**A table of elastic constant C11, elastic constant C12 and minimum optical phonon frequency for crystals that contain gallium**

The table lists the elastic constant C11, elastic constant C12 and minimum optical phonon frequency of 10 crystals that contain gallium, all calculated with PBEsol in VASP 6.6.1.

| crystal | C11 (GPa) | C12 (GPa) | min. optical phonon at Γ (cm⁻¹) |
|---|---|---|---|
| Ba2TaGaO6 (P4/mmm) | 328.5 | 103 | 92 |
| Sc3Zn2GaO8 (R-3m) | 280.9 | 119 | 104 |
| GaAgO2 (P6_3/mmc) | 243.8 | 90 | 40 |
| Ga2InB2P5 (I-4m2) | 192.4 | 37 | 67 |
| Zr2GaSb3 (P-4m2) | 178.3 | 66 | 87 |
| Ga2S3 (R-3c) | 154.6 | 84 | 73 |
| AlGa3Se6 (R3) | 122.4 | 66 | 59 |
| Ga2CuSbS2 (I-4m2) | 117.5 | 36 | 49 |
| Ga2SbAs (R3m) | 108.8 | 35 | 47 |
| MgGaInSe4 (R3m) | 76.1 | 37 | 32 |

The minimum optical phonon frequency and the elastic constant C11 largely go together: a higher minimum optical phonon frequency usually comes with a higher elastic constant C11. One exception is Ga2S3, which has a higher minimum optical phonon frequency than GaAgO2 (73 cm⁻¹ against 40 cm⁻¹) but a lower elastic constant C11 (154.6 GPa against 243.8 GPa). At 104 cm⁻¹, the minimum optical phonon frequency of Sc3Zn2GaO8 is the highest in the table. At the other end stands MgGaInSe4, whose minimum optical phonon frequency of 32 cm⁻¹ is the lowest.